### Band gaps of crystals of space group Imm2

This table holds calculated band gaps for 13 crystals of space group Imm2. The method is WC, the program FLEUR MaX-R8.1. All structures had first been relaxed, using PBEsol. The formula alone fixes the mean atomic mass, so it is not a result of the calculations. Band gaps from WC usually lie below experiment. Not all of these crystals need be makeable, and calculations of this kind cannot tell. Some exist only on paper.

| crystal | mean atomic mass (u) | band gap (eV) |
|---|---|---|
| SiC | 20.05 | 0.17 |
| Ga2B3P5 | 32.67 | 0.29 |
| YScAlN3 | 33.81 | 0.49 |
| Al2GaP3 | 36.10 | 1.46 |
| YScGaN3 | 40.93 | 0.89 |
| Si5Sn | 43.19 | 0.23 |
| YScInN3 | 48.45 | 1.13 |
| AlCo2Cu2 | 54.39 | 0.00 |
| Al6Co2NiPtRh2 | 61.61 | 0.00 |
| NbCd2C2 | 68.35 | 0.00 |
| Ni3Pd | 70.62 | 0.00 |
| Co3Pd | 70.80 | 0.00 |
| Ta5MoC3N3 | 89.90 | 0.00 |

Crystals with a higher mean atomic mass mostly have a smaller band gap. Against this tendency, YScInN3 has a higher mean atomic mass than SiC (48.45 u against 20.05 u) and yet a larger band gap (1.13 eV against 0.17 eV).